## Crystals of three elements: calculated mean nearest-neighbour distance and maximum atomic spin moment

This table covers 10 crystals of three elements. The columns give mean nearest-neighbour distance and maximum atomic spin moment, calculated with PBEsol using VASP.

| crystal | mean nearest-neighbour distance (Å) | max. spin moment of an atom (μB) |
|---|---|---|
| ZnCoO3 (R-3) | 1.8796 | 0.67 |
| NiCu5O8 (R-3m) | 1.9095 | 0.43 |
| MnCoB (Pnma) | 2.0768 | 1.21 |
| Mn3Co4Ni5 (Pmm2) | 2.4374 | 2.59 |
| Ga2FeCo (P4/mmm) | 2.4624 | 0.49 |
| MgVAs (Fmm2) | 2.5500 | 0.92 |
| Fe9Pd2Pt (Cmmm) | 2.5793 | 2.64 |
| MnCuPt (P3m1) | 2.5864 | 3.29 |
| Co3PdPt2 (P4/mmm) | 2.6157 | 1.85 |
| Fe2NiPt5 (I4/mmm) | 2.6856 | 3.11 |

The mean nearest-neighbour distance ranges from 1.8796 Å for ZnCoO3 to 2.6856 Å for Fe2NiPt5. Sorting by the maximum atomic spin moment roughly sorts the crystals by the mean nearest-neighbour distance as well, in the same direction. One exception involves MnCoB and Ga2FeCo. Of the two, MnCoB has the larger maximum atomic spin moment, 1.21 μB to 0.49 μB. Its mean nearest-neighbour distance, at 2.0768 Å, is smaller than the 2.4624 Å of Ga2FeCo. A further exception is Mn3Co4Ni5 compared with MgVAs. The maximum atomic spin moment of Mn3Co4Ni5 is larger: 2.59 μB versus 0.92 μB. Its mean nearest-neighbour distance is still smaller: 2.4374 Å versus 2.5500 Å.